**Computed mean nearest-neighbour distance, formation energy and minimum direct gap for crystals of three elements**

The table below lists the mean nearest-neighbour distance, formation energy and minimum direct gap of 10 crystals of three elements. I calculated all values with LDA in VASP.

| crystal | structure | mean nearest-neighbour distance (Å) | formation energy (eV/atom) | minimum direct gap (eV) |
|---|---|---|---|---|
| VInO4 | Cmcm | 1.769 | -2.359 | 3.1 |
| Mg3SeS2 | P3m1 | 2.442 | -1.415 | 2.6 |
| InHO2 | Pnnm | 1.451 | -1.763 | 2.1 |
| BaCaH4 | P-6m2 | 2.431 | -0.572 | 2.1 |
| NbAlO4 | Cmmm | 1.924 | -3.209 | 1.4 |
| CsLaO2 | P4mm | 2.410 | -2.561 | 1.2 |
| Al4GaSb5 | Imm2 | 2.643 | -0.132 | 1.1 |
| Sn5Se2S8 | P3m1 | 2.587 | -0.487 | 1.1 |
| YAl5N6 | P4/mmm | 1.963 | -1.469 | 0.4 |
| TiRuO3 | R3c | 1.954 | -2.422 | 0.3 |

Crystals with a larger mean nearest-neighbour distance mostly have a higher formation energy as well. The tendency does not hold for CsLaO2 and InHO2: although the mean nearest-neighbour distance of CsLaO2 (2.410 Å) is larger than that of InHO2 (1.451 Å), the formation energy of CsLaO2 (-2.561 eV/atom) is lower than that of InHO2 (-1.763 eV/atom). I average the formation energy separately: -2.463 eV/atom for the 5 crystals that contain oxygen, and -0.815 eV/atom for the rest.